For 9 crystals that contain calcium, the table gives the exciton binding energy and energy of the first bright exciton calculated with HSE06+BSE in VASP. r2SCAN was used beforehand to relax the crystal structures. The mean atomic mass is not a calculated result but follows from the formula.

```
crystal   structure  binding energy of the lowest direct exciton (eV)  mean atomic mass (u)  first bright exciton (eV)
CaMoO4       I4_1/a                                             1.383                  33.3                        3.8
CaWO4        I4_1/a                                             1.441                  48.0                        4.6
CaPb3F8       Pm-3m                                             0.991                  67.8                        4.8
CaPbF4       P4/mmm                                             1.121                  53.9                        4.9
Ca3MgO4        Pmmm                                             0.644                  26.1                        5.1
CaSiN2        I-42d                                             0.517                  24.0                        5.1
CaO       rock salt                                             0.488                  28.0                        5.1
Ca4Cl5F3         Pm                                             0.865                  32.9                        5.7
CaCl2          Pbcn                                             1.228                  37.0                        6.0
```

The table shows a tendency for a higher mean atomic mass to go along with a larger exciton binding energy. One exception is CaPb3F8: its mean atomic mass is higher than that of CaMoO4 (67.8 u against 33.3 u), yet its exciton binding energy is smaller (0.991 eV against 1.383 eV).

Of all entries, CaWO4 has the largest exciton binding energy, at 1.441 eV, and CaO the smallest, at 0.488 eV. With almost equal mean atomic mass (33.3 u for CaMoO4, 32.9 u for Ca4Cl5F3), the two still differ clearly in exciton binding energy: 1.383 eV and 0.865 eV.